### A survey of defect formation energy and maximum shift of a host atom in nitrogen interstitials

Here we compare 11 nitrogen interstitials in terms of their defect formation energy and maximum shift of a host atom. The values were computed with PET-OMat-S, using UPET 0.3.1.

```
crystal    crystal structure                                                                      defect  defect formation energy (eV)  max. shift of a host atom (Å)
AlN                 P6_3/mmc                                            N interstitial, cell of 49 atoms                           7.3                           0.71
AlGaIn2N4                I-4                                            N interstitial, cell of 33 atoms                           3.7                           0.67
GaN                 wurtzite  N interstitial, +3.6% biaxial strain in the (0001) plane, cell of 37 atoms                           3.5                           0.62
ScInN2                  Amm2                                            N interstitial, cell of 25 atoms                           3.1                           0.58
Nb3CN2                 P-6m2                                            N interstitial, cell of 25 atoms                           2.5                           0.45
AlIr               CsCl type                                            N interstitial, cell of 33 atoms                           3.3                           0.39
Ni2B                  I4/mcm                                            N interstitial, cell of 25 atoms                           1.9                           0.36
CoSi2               fluorite                                            N interstitial, cell of 25 atoms                           1.8                           0.32
PtTe                    R-3m                                            N interstitial, cell of 29 atoms                           2.8                           0.24
Sc2AlGaN4               P3m1                                            N interstitial, cell of 33 atoms                           2.5                           0.22
Hf2CN                   R-3m                                            N interstitial, cell of 29 atoms                           2.7                           0.17
```

Crystals with a larger maximum shift of a host atom mostly show a higher defect formation energy too, even if a few do not follow this pattern. Compare the N interstitial in Ni2B with the N interstitial in Hf2CN. Although the N interstitial in Ni2B has the larger maximum shift of a host atom (0.36 Å versus 0.17 Å), its defect formation energy of 1.9 eV is lower than that of the N interstitial in Hf2CN, which is 2.7 eV. For the N interstitial in Nb3CN2 and the N interstitial in PtTe, the maximum shift of a host atom values are 0.45 Å and 0.24 Å, respectively, so the N interstitial in Nb3CN2 has the larger maximum shift of a host atom. Its defect formation energy of 2.5 eV is nevertheless lower than the 2.8 eV of the N interstitial in PtTe, which again goes against the tendency. We treat the defects as neutral, and take the pure elements as the source and sink of the exchanged atoms.